# Table of maximum shift of a host atom, outward shift of the neighbours and defect formation energy for silicon vacancies in crystals that contain tin

Calculations with SevenNet-0 in SevenNet 0.13.0 were carried out for 13 silicon vacancies in crystals that contain tin, and the resulting maximum shift of a host atom, outward shift of the neighbours and defect formation energy are tabulated below.

```
crystal     crystal structure                                                defect  max. shift of a host atom (Å)  mean outward shift of neighbours (Å)  defect formation energy (eV)
Si4GeSn                C222_1  Si vacancy (next to 2 Ge and 2 Sn), cell of 23 atoms                           0.35                                  -0.3                           0.8
SiGe2Sn                 P-4m2                          Si vacancy, cell of 31 atoms                           0.32                                  -0.3                           1.1
Si4Ge7Sn                 P3m1            Si vacancy (site 4 of 4), cell of 35 atoms                           0.35                                  -0.2                           1.2
Si4GeSnC4                 I-4                          Si vacancy, cell of 39 atoms                           1.73                                   0.0                           1.4
Si9Sn                     R3m            Si vacancy (site 6 of 9), cell of 29 atoms                           0.31                                  -0.2                           2.3
Si7Sn                    P3m1            Si vacancy (site 1 of 7), cell of 31 atoms                           0.19                                  -0.1                           2.4
Si5Sn                     P-1            Si vacancy (site 1 of 5), cell of 23 atoms                           0.79                                   0.3                           2.5
Si4GeSn2C5                 Cm            Si vacancy (site 4 of 4), cell of 23 atoms                           0.98                                   0.5                           4.6
Si3GeSnC3                P3m1            Si vacancy (site 1 of 3), cell of 31 atoms                           0.52                                   0.2                           5.6
Si3SnC4                 P-43m                          Si vacancy, cell of 31 atoms                           0.21                                   0.2                           7.9
Si5SnC6                    R3            Si vacancy (site 3 of 3), cell of 23 atoms                           0.19                                   0.2                           8.0
SnSiO4               I4_1/amd                          Si vacancy, cell of 35 atoms                           0.13                                   0.1                          13.4
Si2GeSnO8                  Pm            Si vacancy (site 2 of 2), cell of 47 atoms                           0.32                                   0.2                          13.7
```

The outward shift of the neighbours mostly increases along with the defect formation energy. An exception is the Si vacancy in SnSiO4: its defect formation energy is higher than that of the Si vacancy in Si5Sn (13.4 eV against 2.5 eV), yet its outward shift of the neighbours is smaller (0.1 Å against 0.3 Å).

In addition, the Si vacancy in Si2GeSnO8 deviates from the tendency when compared with the Si vacancy in Si4GeSn2C5. Its defect formation energy is higher (13.7 eV compared with 4.6 eV), whereas its outward shift of the neighbours is smaller than that of the Si vacancy in Si4GeSn2C5 (0.2 Å compared with 0.5 Å). The highest defect formation energy in the table is found for the Si vacancy in Si2GeSnO8 (13.7 eV), the lowest for the Si vacancy in Si4GeSn (0.8 eV). Only neutral defects are considered, and the pure elements serve as the source and sink of the exchanged atoms.